### Lattice parameter a, density and formation energy of crystals of space group P4mm that contain selenium: calculated values

Listed below are 6 crystals of space group P4mm that contain selenium together with their lattice parameter a, density and formation energy. These quantities were computed with r2SCAN+rVV10, and the calculations were run in the unnamed code.

```
crystal   a (Å)  density (g/cm³)  formation energy (eV/atom)
CdPbSe2  5.2679            7.169                     −0.4225
CdSnSe2  5.2130            5.935                     −0.2997
GePbSe2  5.0508            6.936                     −0.2300
GeSnSe2  4.9638            5.576                     −0.1357
CdGeSe2  5.0140            5.961                     −0.0912
ZnGeSe2  4.9127            5.192                     −0.0829
```

The density ranges from 5.192 g/cm³ for ZnGeSe2 to 7.169 g/cm³ for CdPbSe2. The lattice parameter a and the density vary largely in the same direction: a larger lattice parameter a usually coincides with a higher density. A counterexample is provided by CdSnSe2 and GePbSe2. With a lattice parameter a of 5.2130 Å, CdSnSe2 exceeds the 5.0508 Å of GePbSe2 in this respect, yet its density is lower: 5.935 g/cm³, as opposed to 6.936 g/cm³ for GePbSe2.